## Calculated values of gap between filled and empty levels and maximum atomic spin moment, point defects in crystals that contain germanium

For 8 point defects in crystals that contain germanium, the gap between filled and empty levels and maximum atomic spin moment were calculated with PBE+D3 in SIESTA. The results are given below. All structures had previously been relaxed with PBE.

| crystal | crystal structure | defect | gap between filled and empty levels (eV) | max. spin moment of an atom (μB) |
|---|---|---|---|---|
| SiGeO4 | C2 | 4.17% N | 1.20 | 0.7 |
| NaLiSi2Ge2N6 | Cm | 16.7% C | 0.59 | 0.7 |
| MgGe2O5 | Pc | P-doped, cell of 32 atoms | 0.48 | 0.6 |
| Si5GeN8 | Pm | C-doped, cell of 28 atoms | 0.44 | 0.6 |
| Mg2GeSnO6 | R3 | Mg vacancy (site 1 of 2), cell of 39 atoms | 0.03 | 0.3 |
| Ge2SiN4 | I-42d | Al-doped, cell of 28 atoms | 0.00 | 0.1 |
| Mg4SiGeO8 | P3m1 | 12.5% Ag | 0.00 | 0.4 |
| SiGeS4 | I-4 | B-doped, cell of 30 atoms | 0.00 | 0.2 |

There is a positive tendency: where the maximum atomic spin moment is larger, the gap between filled and empty levels is usually larger. One exception is Mg4SiGeO8 with 12.5% Ag compared with the Mg vacancy in Mg2GeSnO6. Its maximum atomic spin moment of 0.4 μB exceeds the 0.3 μB of the Mg vacancy in Mg2GeSnO6, while its gap between filled and empty levels of 0.00 eV is smaller than the 0.03 eV of the Mg vacancy in Mg2GeSnO6.